### Defect formation energy and maximum shift of a host atom of point defects in crystals that contain nitrogen

The rows hold 17 point defects in crystals that contain nitrogen. Their defect formation energy and maximum shift of a host atom are calculated values, obtained with SevenNet-l3i5+D3(BJ) in SevenNet 0.13.0.

| crystal | crystal structure | defect | defect formation energy (eV) | max. shift of a host atom (Å) |
|---|---|---|---|---|
| AlIn2N3 | P3m1 | F interstitial, cell of 37 atoms | -2.206 | 1.18 |
| AlN | wurtzite | O interstitial, cell of 49 atoms | 1.563 | 0.69 |
| YSc2In2N5 | R-3m | Cu interstitial, cell of 31 atoms | 3.829 | 0.58 |
| Mg2GeSnN4 | Pc | Sn vacancy, cell of 31 atoms | 8.862 | 0.44 |
| Ge3N4 | P6_3/m | Cu interstitial, cell of 29 atoms | 2.100 | 0.41 |
| Al2InN3 | Cm | Al vacancy (site 2 of 4), cell of 35 atoms | 9.650 | 0.33 |
| SiGe5N8 | Pm | N vacancy (site 2 of 8), cell of 27 atoms | 1.912 | 0.28 |
| ZrTiN2O | Cc | N vacancy (site 2 of 2), cell of 29 atoms | 3.200 | 0.21 |
| Sc2Al2InN5 | R3m | Al vacancy (site 1 of 2), cell of 39 atoms | 6.965 | 0.17 |
| Si2GeN4 | P2_1/m | Cu interstitial, cell of 29 atoms | 2.046 | 0.16 |
| ZnSiN2 | R3m | Cu interstitial, cell of 29 atoms | 3.326 | 0.16 |
| ScInN2 | P4/mmm | Sc vacancy, cell of 31 atoms | 7.325 | 0.16 |
| Hf3Si3N8 | R3 | N vacancy (next to 3 Si), cell of 27 atoms | 4.380 | 0.12 |
| Si3N4 | P6_3/m | N vacancy (site 2 of 2), cell of 41 atoms | 5.196 | 0.10 |
| YSc4InN6 | C2 | In-on-Sc antisite (site 1 of 4), cell of 36 atoms | 4.446 | 0.06 |
| Al5GaN6 | Cm | Ga-on-Al antisite (site 2 of 5), cell of 36 atoms | 1.911 | 0.06 |
| TaNb2N3 | R32 | Ta-on-Nb antisite, −1% biaxial strain in the (0001) plane, cell of 24 atoms | -0.220 | 0.02 |

The Al vacancy in Al2InN3 has the highest defect formation energy in the table, 9.650 eV. The F interstitial in AlIn2N3 has the lowest defect formation energy, -2.206 eV. Across these rows, defect formation energy and maximum shift of a host atom vary without a clear pattern.

Neutral defects only. Each energy assumes atoms are exchanged with the pure elements.